The table below lists the densities of 13 crystals that contain titanium, calculated at the PBE level with SIESTA 5.4.2. The mean atomic mass given in the table follows from the composition alone and does not depend on the calculations.

| crystal | structure | density (g/cm³) | mean atomic mass (u) |
|---|---|---|---|
| Ti2Al3 | R-3m | 3.45 | 35.34 |
| MgTi2O4 | spinel | 3.92 | 26.29 |
| Li2TiNb | P4/mmm | 4.14 | 38.66 |
| Ti5Ni3Si8 | Pm | 4.79 | 40.01 |
| ZrTi2B6 | R-3m | 5.03 | 27.98 |
| ZrHfTi4V2Si8 | Cmmm | 5.41 | 49.23 |
| TiGe | R-3m | 6.03 | 60.25 |
| Ti2PdPtSi4 | Pm | 7.01 | 63.70 |
| PbTiO3 | R3m | 7.81 | 60.61 |
| TiWSi2 | Pmm2 | 8.06 | 71.97 |
| TiMo2 | Fmmm | 8.28 | 79.92 |
| TiZnRh2 | P4/mmm | 9.35 | 79.77 |
| TiTaCu2 | P-6m2 | 9.78 | 88.98 |

The highest density in the table is found for TiTaCu2, at 9.78 g/cm³, and the lowest for Ti2Al3, at 3.45 g/cm³. Across the table, the mean atomic mass generally follows the density: where the density is higher, the mean atomic mass is usually higher too. For ZrTi2B6 and Li2TiNb the tendency does not hold. With 5.03 g/cm³, the density of ZrTi2B6 is higher than the 4.14 g/cm³ of Li2TiNb, yet its mean atomic mass, 27.98 u, is lower than 38.66 u. The volume per atom accounts for the order of the densities. With 15.51 Å³ against 9.24 Å³, the atoms of Li2TiNb occupy more space than those of ZrTi2B6, which makes Li2TiNb the less dense crystal despite its heavier atoms. PBE usually gives volumes slightly larger than measured ones, and hence densities that are slightly too low.